## Computed band gap and effective electron mass across crystals that contain tin

The table below lists band gap and effective electron mass for 6 crystals that contain tin, all calculated at the PBEsol+D3 level with GPAW 26.7.0. These results rest on structures relaxed earlier with PBE.

| crystal | structure | band gap (eV) | electron mass (mₑ) |
|---|---|---|---|
| Ge2SnN4 | Cc | 0.566 | 0.127 |
| ZnSnO3 | C2/m | 0.559 | 0.149 |
| Ge3SnO8 | Cmmm | 0.767 | 0.178 |
| SiGe4SnN8 | P1 | 1.288 | 0.198 |
| SiGeSn2O8 | Pm | 0.921 | 0.201 |
| SiSnC2 | P3m1 | 1.042 | 0.384 |

At 0.384 mₑ, the effective electron mass of SiSnC2 is the largest in the set, while Ge2SnN4 comes lowest with 0.127 mₑ. Crystals with a larger effective electron mass mostly have a larger band gap as well, though not in every case. Against this trend, ZnSnO3 has a larger effective electron mass than Ge2SnN4 (0.149 mₑ and 0.127 mₑ), but its band gap of 0.559 eV is smaller than the 0.566 eV of Ge2SnN4.

Band gaps calculated with PBEsol+D3 are usually smaller than measured ones.